The table lists the calculated net spin moments per atom of 11 crystals that contain nickel, obtained at the WC level with Quantum ESPRESSO. The atomic positions and cells came from an earlier relaxation with PBE. No calculation was needed for the mean atomic mass, which followed from each formula.

| crystal | structure | mean atomic mass (u) | net moment per atom (μB) |
|---|---|---|---|
| MnFe2CoNi8 | Pmm2 | 57.93 | 1.3 |
| MnFe2Ni8Pt | P4mm | 69.27 | 1.2 |
| MnFe2Ni8Pd | P4mm | 61.88 | 1.2 |
| CoNi2Pt | P4mm | 92.85 | 0.9 |
| FeNi2O3 | P-3m1 | 36.87 | 0.7 |
| Mn2Al4NiHg | Pmmm | 59.64 | 0.5 |
| Ni2PdPt | P4mm | 104.72 | 0.5 |
| CaNiSi2O6 | C2/c | 25.09 | 0.2 |
| CdNiSi2O6 | C2/c | 32.33 | 0.2 |
| La2NiO4 | I4/mmm | 57.22 | 0.0 |
| MnNiSb | I-4m2 | 78.46 | 0.0 |

No clear link between the net spin moment per atom and the mean atomic mass emerged from these values. The 4 crystals that contain iron had a mean net spin moment per atom of 1.1 μB, the rest one of 0.3 μB.